## Crystals of space group P-6m2: densities

Here are 14 crystals of space group P-6m2. The columns show densities. These are calculated values. The method is PET-OMat-S, and the program is UPET 0.3.1. The mean atomic mass is known from the formula alone. The calculations do not produce it.

| crystal | density (g/cm³) | mean atomic mass (u) |
|---|---|---|
| La2Mn2N3Cl3 | 4.5 | 53.61 |
| Ti2TaSiC2 | 7.3 | 54.80 |
| LiTaNCl | 7.3 | 59.34 |
| Ru3MoSi4 | 7.7 | 63.94 |
| TaMnN2 | 10.8 | 65.98 |
| Co3Rh | 9.8 | 69.93 |
| Ni2CuRu | 9.8 | 70.50 |
| ZrHfC2 | 9.5 | 73.43 |
| HfNbN2 | 11.0 | 74.85 |
| Ag2SnPbO4 | 7.2 | 75.71 |
| TaW5N6 | 15.7 | 98.68 |
| Cs6CuAgO2 | 3.9 | 100.09 |
| Y2MgTe4 | 4.1 | 101.79 |
| MgTiHg6 | 12.1 | 159.46 |

Compare the density with the mean atomic mass. No clear pattern appears. Among these crystals, TaW5N6 has the highest density. Cs6CuAgO2 has the lowest one.